## Surface energy, density of states near the Fermi level and mean nearest-neighbour distance of films with (100) faces: calculated values

Calculations with PBE in Quantum ESPRESSO provided the surface energy, density of states near the Fermi level and mean nearest-neighbour distance of the 15 films with (100) faces collected in the following table.

\begin{tabular}{lrrrrr}
\hline
crystal & crystal structure & film & surface energy (J/m²) & DOS within 0.2 eV of the Fermi level (states/eV per atom) & mean nearest-neighbour distance (Å) \\
\hline
WMo4(100) & C2/m & 6.5 Å & 3.08 & 1.075 & 2.61 \\
NbNi3(100) & I4/mmm & 3.6 Å & 2.52 & 1.544 & 2.45 \\
Ni4ReMo(100) & C2/m & 11.5 Å & 2.49 & 0.982 & 2.52 \\
PtMo(100) & Pmma & 9.0 Å & 2.27 & 0.954 & 2.67 \\
WSiGe(100) & I4mm & 6.6 Å & 2.27 & 0.761 & 2.59 \\
NiPdB(100) & Pmn2\_1 & 7.7 Å & 2.04 & 0.516 & 1.99 \\
Co2NiSi6(100) & Immm & 5.7 Å & 1.62 & 0.487 & 2.31 \\
TiGe2(100) & Fddd & 6.3 Å & 1.54 & 0.910 & 2.57 \\
TiAl2Cu(100) & Imm2 & 4.1 Å & 1.52 & 1.213 & 2.62 \\
Ti3NbN4(100) & I4/mmm & 4.3 Å & 1.24 & 0.527 & 2.08 \\
CoAuSi2(100) & Pmn2\_1 & 3.5 Å & 1.13 & 0.391 & 2.24 \\
LiFeAs(100) & P4/nmm & 7.6 Å & 1.11 & 0.668 & 2.42 \\
LaRhGe3(100) & I4mm & 8.9 Å & 0.94 & 0.505 & 2.60 \\
La2CuO4(100) & I4/mmm & 10.0 Å & 0.92 & 0.195 & 2.16 \\
AlAg(100) & P2/m & 8.6 Å & 0.90 & 0.408 & 2.68 \\
\hline
\end{tabular}

The density of states near the Fermi level ranges from 0.195 states/eV per atom for La2CuO4(100) to 1.544 states/eV per atom for NbNi3(100). The surface energy and the density of states near the Fermi level vary largely in the same direction: a higher surface energy usually coincides with a higher density of states near the Fermi level. WSiGe(100) and TiAl2Cu(100) do not follow the tendency. The surface energy is 2.27 J/m² for WSiGe(100) and 1.52 J/m² for TiAl2Cu(100), so higher for WSiGe(100), while the density of states near the Fermi level of WSiGe(100) (0.761 states/eV per atom) is lower than that of TiAl2Cu(100) (1.213 states/eV per atom). A further exception is found for Co2NiSi6(100) and LiFeAs(100): Co2NiSi6(100) has the higher surface energy of the two (1.62 J/m² against 1.11 J/m²), yet its density of states near the Fermi level of 0.487 states/eV per atom is lower than that of LiFeAs(100) (0.668 states/eV per atom). The crystals NbNi3(100) and Ni4ReMo(100) are almost equal in surface energy (2.52 J/m² and 2.49 J/m²) but distinctly different in density of states near the Fermi level (1.544 states/eV per atom and 0.982 states/eV per atom).